For 8 crystals that contain lutetium, we calculated the band gap, volume per atom and formation energy. The calculations used PBE and were carried out in Quantum ESPRESSO. The calculations did not produce the mean atomic mass. It follows from the formula of each crystal. Measured band gaps are usually larger than those that PBE predicts.

| crystal | structure | band gap (eV) | volume per atom (Å³) | formation energy (eV/atom) | mean atomic mass (u) |
|---|---|---|---|---|---|
| LuVN2F2 | P-4m2 | 0.5 | 11.653 | −1.941 | 49 |
| LuNbN2F2 | P-4m2 | 1.9 | 12.111 | −2.224 | 56 |
| LuTaN2F2 | P-4m2 | 2.4 | 12.059 | −2.280 | 70 |
| LuVO4 | I4_1/a | 2.5 | 11.339 | −3.011 | 48 |
| LuInO3 | Pnma | 2.6 | 12.819 | −2.518 | 68 |
| K2LuAgCl6 | Fm-3m | 3.4 | 29.635 | −1.827 | 57 |
| LuAlO3 | R3c | 5.2 | 10.224 | −3.305 | 50 |
| LuBO3 | R-3c | 5.5 | 11.180 | −3.139 | 47 |

The volume per atom spans a range from 10.224 Å³ for LuAlO3 to 29.635 Å³ for K2LuAgCl6. In most cases, the crystals with the larger volume per atom also show the higher formation energy. LuInO3 and LuVN2F2 break the pattern. The volume per atom of LuInO3, 12.819 Å³, is larger than the 11.653 Å³ of LuVN2F2. Even so, its formation energy is lower: −2.518 eV/atom against −1.941 eV/atom.